**Films that contain platinum compared by surface energy and mean nearest-neighbour distance**

Using MACE 0.3.16 and MACE-MPA-0, I worked out the surface energy and mean nearest-neighbour distance of 9 films that contain platinum. The results are gathered in the table.

```
crystal        crystal structure    film  surface energy (J/m²)  mean nearest-neighbour distance (Å)
NiPt(11-20)              WC type   8.2 Å                    1.9                                 2.51
PdPtSi2(010)              Pmn2_1  16.6 Å                    1.5                                 2.44
PtIrSiGe(010)             Pmc2_1   6.1 Å                    1.6                                 2.35
SrIn2Pt(001)                Cmcm  12.0 Å                    0.7                                 2.87
NbPt2(010)                  Immm   4.0 Å                    2.2                                 2.71
Pd5PtSi3(010)               Amm2  16.7 Å                    1.4                                 2.45
Pt2Ir(001)                  Immm  12.5 Å                    2.0                                 2.72
Pd2Pt(0001)                P-3m1   6.7 Å                    1.4                                 2.79
TiPtSi2(100)              Pmn2_1   6.1 Å                    1.2                                 2.50
```

In this table I find no clear connection between the mean nearest-neighbour distance and the surface energy.